Each row of the table is one of 15 crystals of three elements. The mean nearest-neighbour distance and minimum direct gap are given for each. The calculations used PBE and were run in VASP.

| crystal | mean nearest-neighbour distance (Å) | minimum direct gap (eV) |
|---|---|---|
| K2HCl (P4/mbm) | 2.898 | 3.834 |
| K4I3Cl (Pm-3m) | 3.517 | 4.028 |
| CsPt2Se3 (R-3m) | 2.675 | 1.030 |
| Li3PS4 (I-42m) | 2.211 | 2.796 |
| LiCuH2 (I-42d) | 1.733 | 2.586 |
| Hf5GeN8 (Pm) | 2.006 | 1.353 |
| GaAlN2 (I4_1/amd) | 2.049 | 2.023 |
| LuScS3 (R-3c) | 2.480 | 1.633 |
| ScTaO4 (I4_1md) | 1.998 | 3.425 |
| Pb5Te4Se (C2/m) | 3.205 | 0.745 |
| YGaN2 (I4_1/amd) | 2.059 | 1.655 |
| Ca3PF3 (Pm-3m) | 2.651 | 2.343 |
| BaSr3F8 (Pm-3m) | 2.567 | 6.699 |
| TaAsO4 (Pnna) | 1.876 | 2.806 |
| CsSnF3 (cubic perovskite) | 2.600 | 1.731 |

Start with the extremes. K4I3Cl has the largest mean nearest-neighbour distance in the table, at 3.517 Å. LiCuH2 has the smallest, at 1.733 Å. In this table, knowing the minimum direct gap of a crystal tells you little about its mean nearest-neighbour distance. The two are not clearly linked.